Data set: ionisation energy, band gap and electron affinity of films that contain cadmium

SIESTA was used with PBEsol+D3 to calculate the ionisation energy, band gap and electron affinity of the 7 films that contain cadmium tabulated below. Structures were taken as relaxed with PBEsol prior to the calculations reported here.

| crystal | crystal structure | film | ionisation energy (eV) | band gap (eV) | electron affinity (eV) |
|---|---|---|---|---|---|
| CaCdF4(100) | C2/m | 18.7 Å | 7.86 | 4.35 | 3.5 |
| CdSe2O5(001) | C2/c | 5.2 Å | 6.54 | 3.19 | 3.3 |
| MgZnCd2S4(010) | Cm | 8.0 Å | 6.32 | 2.54 | 3.8 |
| Zn2CdSe2S(11-20) | P3m1 | 6.0 Å | 5.70 | 2.15 | 3.5 |
| ZnCd2SeS2(100) | I-4m2 | 6.1 Å | 5.65 | 1.78 | 3.9 |
| MgCd3S4(010) | P2_1/m | 3.8 Å | 5.45 | 1.36 | 4.1 |
| Cd5Te3Se2(100) | I-4m2 | 6.7 Å | 5.31 | 1.40 | 3.9 |

Crystals with a larger band gap generally also have a higher ionisation energy, although the pattern is not without exceptions. The trend does not hold for Cd5Te3Se2(100) and MgCd3S4(010). Although Cd5Te3Se2(100) has the larger band gap of the two (1.40 eV versus 1.36 eV), its ionisation energy of 5.31 eV is lower than that of MgCd3S4(010) (5.45 eV). Splitting the table, the 4 crystals that contain sulfur average 1.96 eV in band gap, and the remainder 2.98 eV.